The density of states near the Fermi level and work function of 10 films with (001) faces are tabulated below. I obtained them from calculations with PBEsol, carried out in VASP 6.6.1.

| crystal | crystal structure | film | DOS within 0.2 eV of the Fermi level (states/eV per atom) | work function (eV) |
|---|---|---|---|---|
| Ca3ZnAg2(001) | – | 14 Å, Zn at the surface | 0.7 | 3.1 |
| TiW4(001) | C2/m | 8.2 Å | 0.9 | 4.2 |
| Zr2AlPt(001) | – | 8 Å, Al at the surface | 0.9 | 4.2 |
| AlCo(001) | C2/m | 11.6 Å | 0.9 | 4.4 |
| Ga4Ni3(001) | C2/m | 4.6 Å | 0.6 | 4.5 |
| Ga2SnSb3(001) | – | 9 Å, Ga at the surface | 0.6 | 4.6 |
| NiPdSiGe(001) | P2_1/m | 12.0 Å | 0.4 | 4.6 |
| PtAs2(001) | C2/m | 11.0 Å | 0.4 | 4.7 |
| Ni2AuSn(001) | Cmcm | 6.4 Å | 0.7 | 4.8 |
| SiP2(001) | Pa-3 | 11.4 Å | 0.1 | 5.0 |

Of all entries, SiP2(001) shows the largest work function (5.0 eV), while Ca3ZnAg2(001) shows the smallest work function (3.1 eV). Work function and density of states near the Fermi level broadly move in opposite directions. Most crystals with a larger work function have a lower density of states near the Fermi level. Not every crystal fits. Compared with Ca3ZnAg2(001), AlCo(001) has a larger work function (4.4 eV versus 3.1 eV) but a higher density of states near the Fermi level (0.9 states/eV per atom versus 0.7 states/eV per atom).